Films with (110) faces that contain aluminium: calculated mean nearest-neighbour distance and surface energy

The following values of mean nearest-neighbour distance and surface energy for 7 films with (110) faces that contain aluminium are calculated, not measured. The calculations used EAM as implemented in LAMMPS.

```json
[
  {"crystal": "AlCo(110)", "crystal structure": "CsCl type", "film": "22.2 Å", "mean nearest-neighbour distance (Å)": 2.4117, "surface energy (J/m²)": 2.838},
  {"crystal": "Al5CoNi4(110)", "crystal structure": "P4/m", "film": "4.6 Å", "mean nearest-neighbour distance (Å)": 2.4432, "surface energy (J/m²)": 2.527},
  {"crystal": "ZrAlCu2(110)", "crystal structure": "Heusler", "film": "4.4 Å", "mean nearest-neighbour distance (Å)": 2.7449, "surface energy (J/m²)": 1.631},
  {"crystal": "Al2Cu(110)", "crystal structure": "Pmmm", "film": "4.3 Å", "mean nearest-neighbour distance (Å)": 2.5844, "surface energy (J/m²)": 1.164},
  {"crystal": "TiTaAl8(110)", "crystal structure": "P2/m", "film": "7.6 Å", "mean nearest-neighbour distance (Å)": 2.7422, "surface energy (J/m²)": 1.104},
  {"crystal": "Al(110)", "crystal structure": "fcc", "film": "11.4 Å", "mean nearest-neighbour distance (Å)": 2.8194, "surface energy (J/m²)": 1.036},
  {"crystal": "Al7Cu(110)", "crystal structure": "Pmmm", "film": "11.4 Å", "mean nearest-neighbour distance (Å)": 2.7594, "surface energy (J/m²)": 1.002}
]
```

Al(110) has the largest mean nearest-neighbour distance in the table, at 2.8194 Å, while AlCo(110) has the smallest, at 2.4117 Å. As a rule, though not always, a larger mean nearest-neighbour distance comes with a lower surface energy. The tendency does not hold for ZrAlCu2(110) and Al2Cu(110). Although ZrAlCu2(110) has a larger mean nearest-neighbour distance (2.7449 Å, against 2.5844 Å for Al2Cu(110)), its surface energy of 1.631 J/m² is higher than the 1.164 J/m² of Al2Cu(110).